Below are the band gap, density and refractive index for 12 crystals that contain boron. I computed every value with PBEsol in VASP 6.6.1.

```
crystal     structure  band gap (eV)  density (g/cm³)  long-wavelength refractive index
AlBPN      I2_12_12_1           0.57              3.1                             3.348
SnBN2Cl         I-4m2           0.92              4.8                             2.579
In2B3N5          Imm2           1.23              6.2                             2.604
B6O              R-3m           1.82              2.6                             2.414
CuBC4N4         P-43m           3.31              1.9                             1.806
Al2GaBN4           Pm           3.67              4.2                             2.248
Al6GaBN8           Pm           3.74              3.7                             2.197
Al2BN3         Cmc2_1           4.54              3.4                             2.182
AlB5N6           P31m           4.92              3.5                             2.168
LiBO2          P2_1/c           5.52              2.2                             1.629
KBe2BO3F2         R32           6.16              2.4                             1.490
BPO4              I-4           7.31              2.7                             1.623
```

The refractive index and the band gap tend to move in opposite directions in this table, although a few rows break the pattern. I note Al6GaBN8 as an exception. Against CuBC4N4, it has the higher refractive index (2.197 against 1.806), while its band gap is larger (3.74 eV against 3.31 eV).